# Longitudinal speed of sound, Debye temperature, Poisson's ratio and minimum optical phonon frequency for crystals of space group Pmm2 that contain tungsten

The table below lists 11 crystals of space group Pmm2 that contain tungsten with their longitudinal speed of sound, Debye temperature, Poisson's ratio and minimum optical phonon frequency. All values were calculated with PET-OMat-S in UPET 0.3.1.

| crystal | longitudinal speed of sound (km/s) | elastic Debye temperature (K) | Poisson's ratio | min. optical phonon at Γ (cm⁻¹) |
|---|---|---|---|---|
| VWC2 | 7.46 | 660 | 0.2527 | 215.10 |
| VWN2 | 7.39 | 656 | 0.2607 | 203.60 |
| WMoSiC | 6.07 | 440 | 0.3214 | 130.72 |
| Ti3WSi4 | 6.21 | 428 | 0.3255 | 121.68 |
| TiWSiC | 5.86 | 417 | 0.3277 | 116.33 |
| TiNi3Ru3W | 5.91 | 452 | 0.2908 | 114.51 |
| TaWSiC | 5.36 | 388 | 0.3142 | 107.31 |
| PtIrW2 | 5.00 | 373 | 0.2718 | 97.57 |
| Hf3W5N8 | 6.08 | 505 | 0.2824 | 87.33 |
| TiNbW2Si4 | 5.15 | 307 | 0.3804 | 76.81 |
| TiWO5 | 6.75 | 494 | 0.3106 | 35.98 |

On the whole, a higher Debye temperature goes with a higher longitudinal speed of sound in this table. Expect some exceptions. Not every pair follows this. For TiNi3Ru3W the Debye temperature is 452 K and the longitudinal speed of sound is 5.91 km/s. For Ti3WSi4 they are 428 K and 6.21 km/s. So the higher Debye temperature here comes with the lower longitudinal speed of sound. VWC2 comes out on top in longitudinal speed of sound, at 7.46 km/s, while PtIrW2 sits at the bottom with 5.00 km/s.